Table of work function and density of states near the Fermi level for films that contain silicon

The following table holds calculated values of the work function and density of states near the Fermi level for 12 films that contain silicon. The calculations were done with PBEsol in CP2K 2026.2. Before these calculations, the structures were relaxed with PBE.

| crystal | crystal structure | film | work function (eV) | DOS within 0.2 eV of the Fermi level (states/eV per atom) |
|---|---|---|---|---|
| NiSi2(111) | fluorite | 6.3 Å | 4.648 | 0.44 |
| WSiC2(11-20) | P3m1 | 9.3 Å | 4.603 | 0.35 |
| CoIrSiGe(100) | P2_1 | 13.9 Å | 4.637 | 0.70 |
| WMoSi4(100) | C2/m | 15.7 Å | 4.586 | 0.32 |
| NiSi(001) | Pnma | 8.4 Å | 4.588 | 0.53 |
| TaMnSi4(100) | C2/m | 3.9 Å | 4.615 | 0.76 |
| PdSi(010) | Pnma | 5.2 Å | 4.637 | 0.38 |
| CoNi2Si6(100) | I4/mmm | 5.7 Å | 5.075 | 0.53 |
| NiPtSi2(100) | Pmn2_1 | 5.2 Å | 4.726 | 0.47 |
| Ni2SiGe(100) | Pmn2_1 | 10.2 Å | 4.812 | 0.40 |
| Mo2SiGe(100) | – | 10 Å, Mo at the surface | 4.459 | 0.78 |
| ZrTiSi2Ge2(110) | F222 | 4.4 Å | 3.844 | 0.47 |

- The largest work function in the table is found for CoNi2Si6(100) (5.075 eV), and the smallest for ZrTiSi2Ge2(110) (3.844 eV).
- Within this table, the density of states near the Fermi level gives no clear indication of the work function.
- A mean work function of 4.770 eV is found for the 5 crystals that contain nickel, compared with 4.483 eV for the rest.